**The distance to the site's neighbours and change in volume per atom of point defects in crystals that contain oxygen**

Listed below are 16 point defects in crystals that contain oxygen together with their distance to the site's neighbours and change in volume per atom, as calculated with PBEsol using VASP.

```json
[
  {"crystal": "CdO", "crystal structure": "wurtzite", "defect": "Al-doped, cell of 36 atoms", "mean distance to neighbours (Å)": 1.809, "change in volume (%)": -2.4},
  {"crystal": "NaIO4", "crystal structure": "I4_1/a", "defect": "Li-doped, cell of 24 atoms", "mean distance to neighbours (Å)": 2.532, "change in volume (%)": -2.0},
  {"crystal": "Ba2LaCu3O6", "crystal structure": "P4/mmm", "defect": "K-doped, cell of 24 atoms", "mean distance to neighbours (Å)": 2.840, "change in volume (%)": -1.5},
  {"crystal": "ZrHfO4", "crystal structure": "P-4m2", "defect": "25% Ta, +1.2% biaxial strain in the (001) plane", "mean distance to neighbours (Å)": 1.974, "change in volume (%)": -1.0},
  {"crystal": "AgO", "crystal structure": "P4_2/mmc", "defect": "12.5% B, −0.8% biaxial strain in the (001) plane", "mean distance to neighbours (Å)": 2.085, "change in volume (%)": 0.0},
  {"crystal": "BaZrO3", "crystal structure": "cubic perovskite", "defect": "In-doped, cell of 40 atoms", "mean distance to neighbours (Å)": 2.149, "change in volume (%)": 0.4},
  {"crystal": "MgZnO2", "crystal structure": "Cm", "defect": "Mn-doped, cell of 36 atoms", "mean distance to neighbours (Å)": 2.027, "change in volume (%)": 0.5},
  {"crystal": "AlCuO2", "crystal structure": "Pna2_1", "defect": "12.5% Zn", "mean distance to neighbours (Å)": 2.020, "change in volume (%)": 0.9},
  {"crystal": "HfTi3O8", "crystal structure": "Cm", "defect": "11.1% Nb", "mean distance to neighbours (Å)": 1.806, "change in volume (%)": 1.2},
  {"crystal": "MgZn2O3", "crystal structure": "Imm2", "defect": "25% Mn", "mean distance to neighbours (Å)": 2.020, "change in volume (%)": 1.4},
  {"crystal": "TiO2", "crystal structure": "I4_1/amd", "defect": "Hf-doped, −1% biaxial strain in the (001) plane, cell of 30 atoms", "mean distance to neighbours (Å)": 2.036, "change in volume (%)": 1.9},
  {"crystal": "AlGaO3", "crystal structure": "R32", "defect": "25% Ge", "mean distance to neighbours (Å)": 2.084, "change in volume (%)": 2.4},
  {"crystal": "NbVO5", "crystal structure": "Pnma", "defect": "Sn-doped, cell of 28 atoms", "mean distance to neighbours (Å)": 1.913, "change in volume (%)": 3.0},
  {"crystal": "Si3GeO8", "crystal structure": "Cmmm", "defect": "8.33% Sb", "mean distance to neighbours (Å)": 2.030, "change in volume (%)": 4.2},
  {"crystal": "Ca3GeO", "crystal structure": "Pm-3m", "defect": "P-doped, cell of 40 atoms", "mean distance to neighbours (Å)": 2.530, "change in volume (%)": 5.4},
  {"crystal": "Ba2LaNbO6", "crystal structure": "C2/m", "defect": "16.7% Cl", "mean distance to neighbours (Å)": 2.614, "change in volume (%)": 10.6}
]
```

The largest change in volume per atom in the table belongs to Ba2LaNbO6 with 16.7% Cl (10.6 %), the smallest to Al-doped CdO (-2.4 %). The values in the table reveal no clear connection between change in volume per atom and distance to the site's neighbours.